Surface energy, band gap and ionisation energy across a set of films with (100) faces

The table lists the surface energy, band gap and ionisation energy of 10 films with (100) faces, all calculated with PBE in GPAW 26.7.0.

| crystal | crystal structure | film | surface energy (J/m²) | band gap (eV) | ionisation energy (eV) |
|---|---|---|---|---|---|
| LaTi2TaO8(100) | I-4m2 | 7.1 Å | 0.2 | 3.121 | 6.8 |
| ZrHfTi2O8(100) | I-4m2 | 10.2 Å | 0.6 | 2.993 | 7.0 |
| In2Se3(100) | Imm2 | 8.3 Å | 0.3 | 1.525 | 5.9 |
| ZnCd2Te3(100) | I-4m2 | 6.9 Å | 0.2 | 1.457 | 5.2 |
| Y2Si3N4O3(100) | P-42_1m | 7.6 Å | 2.3 | 1.431 | 4.3 |
| Cd2HgTe3(100) | I-4m2 | 9.4 Å | 0.2 | 1.058 | 5.2 |
| SrAgSeF(100) | P4/nmm | 10.5 Å | 0.6 | 0.661 | 3.8 |
| HfWO4(100) | P2_1 | 5.0 Å | 0.8 | 0.323 | 4.8 |
| Ba3SrBi2(100) | Immm | 10.6 Å | 0.3 | 0.171 | 2.4 |
| PdPtS2(100) | P2/m | 9.2 Å | 0.6 | 0.160 | 5.4 |

Looking at band gap, the range runs from 0.160 eV for PdPtS2(100) up to 3.121 eV for LaTi2TaO8(100). As the ionisation energy goes up, the band gap mostly goes up with it. PdPtS2(100) breaks this: its ionisation energy is higher than that of Y2Si3N4O3(100), 5.4 eV against 4.3 eV, yet its band gap is smaller, 0.160 eV against 1.431 eV. For the 4 crystals that contain oxygen, the mean band gap comes to 1.967 eV. The others average 0.839 eV.